Each row of the table is one of 8 crystals of space group P-6m2, and the columns give the lattice parameter a and density. These values were obtained by calculation with r2SCAN-L in VASP.

| crystal | a (Å) | density (g/cm³) |
|---|---|---|
| TiW3N4 | 2.85 | 13.4 |
| Mg2CrMoN4 | 2.86 | 5.7 |
| V2W3C5 | 2.90 | 11.7 |
| Ta2W3C5 | 2.97 | 14.8 |
| TiTa3N4 | 2.92 | 12.6 |
| TiMo3N4 | 2.85 | 8.1 |
| W3Mo2C5 | 2.92 | 12.7 |
| CrMoP2 | 3.18 | 6.4 |

If you look for a link between lattice parameter a and density here, you will not find a clear one. Even with nearly equal lattice parameter a, at 2.85 Å for TiW3N4 and 2.86 Å for Mg2CrMoN4, the two crystals differ clearly in density, which is 13.4 g/cm³ and 5.7 g/cm³. Averaged over the 4 crystals that contain nitrogen, the lattice parameter a is 2.87 Å, compared with 2.99 Å for the remaining crystals.